**Crystals that contain carbon: Young's modulus, formation energy and bulk modulus**

This covers 17 crystals that contain carbon. The Young's modulus, formation energy and bulk modulus in the table were all obtained from PET-MAD-S 1.6 calculations in UPET.

```
crystal            Young's modulus (GPa)  formation energy (eV/atom)  bulk modulus (GPa)
Hf2TiCN2 (Pm)                     392.55                       -1.70                 230
TiNbCN (C2/m)                     384.00                       -1.27                 266
Zr2Hf2AsC3 (R-3m)                 317.39                       -1.13                 185
ZrNb4C2N3 (R3m)                   306.54                       -1.11                 263
TiNbGeC (R3m)                     196.86                       -0.72                 145
Ti3Al2WC2 (P3m1)                  276.99                       -0.67                 148
Ta3V2C5 (Immm)                    397.20                       -0.67                 247
Hf2SiC (Pmn2_1)                   222.56                       -0.61                 137
LuYB4C4 (P4/m)                    252.34                       -0.56                 162
TaW3C2N2 (Cm)                     458.81                       -0.49                 298
HfTiSiC (Pmc2_1)                  287.59                       -0.44                 181
NbW2CN2 (Pm)                      358.28                       -0.44                 289
TaW3CN3 (P3m1)                    371.21                       -0.41                 307
VWSiC (Pmm2)                      284.88                       -0.11                 220
MgSn3C4N8 (R-3m)                   62.30                       -0.03                  65
Zr3GeSnC3 (R3m)                   107.90                        0.07                  95
Si2CN (R-3m)                      363.42                        0.30                 225
```

Of all the crystals listed, TaW3CN3 has the highest bulk modulus and MgSn3C4N8 the lowest bulk modulus: 307 GPa and 65 GPa, respectively. As a rule, a higher bulk modulus goes along with a higher Young's modulus in this table, though it doesn't hold for every pair.

NbW2CN2 and Hf2TiCN2 go against it. The bulk modulus of NbW2CN2 is higher than that of Hf2TiCN2 (289 GPa and 230 GPa), but the Young's modulus of NbW2CN2 is lower: 358.28 GPa compared with 392.55 GPa. Split the table by whether the crystals contain tantalum: the 3 that do average 284 GPa in bulk modulus, the others 186 GPa.